The table lists the band gap, density and volume per atom of 13 crystals with the zinc-blende structure. All values were calculated with HSE06 in VASP.

\begin{tabular}{lrrr}
\hline
crystal & band gap (eV) & density (g/cm³) & volume per atom (Å³) \\
\hline
CsI & 4.6 & 2.6 & 83.51 \\
RbBr & 5.2 & 2.4 & 57.94 \\
MgO & 5.2 & 2.8 & 11.88 \\
GaSb & 0.9 & 5.6 & 28.62 \\
SnS & 0.5 & 3.7 & 34.02 \\
CdSe & 1.5 & 5.5 & 29.10 \\
CsBr & 5.0 & 2.6 & 68.51 \\
MgSe & 3.6 & 3.3 & 26.29 \\
RbCl & 5.7 & 2.0 & 50.15 \\
CsH & 3.8 & 2.6 & 42.70 \\
BP & 2.0 & 3.0 & 11.54 \\
KI & 4.9 & 2.2 & 62.38 \\
PbTe & 1.0 & 5.8 & 48.29 \\
\hline
\end{tabular}

Sorting by density roughly reverses the order by band gap. Crystals with a higher density mostly have a smaller band gap. The trend does not hold for MgO and KI. Density: 2.8 g/cm³ for MgO, 2.2 g/cm³ for KI. Band gap: 5.2 eV for MgO, 4.9 eV for KI. So MgO has the higher density, but its band gap is larger. PbTe and SnS are another exception. PbTe has the higher density (5.8 g/cm³ against 3.7 g/cm³), but its band gap is larger: 1.0 eV against 0.5 eV. The band gap is largest for RbCl and smallest for SnS. The values are 5.7 eV and 0.5 eV.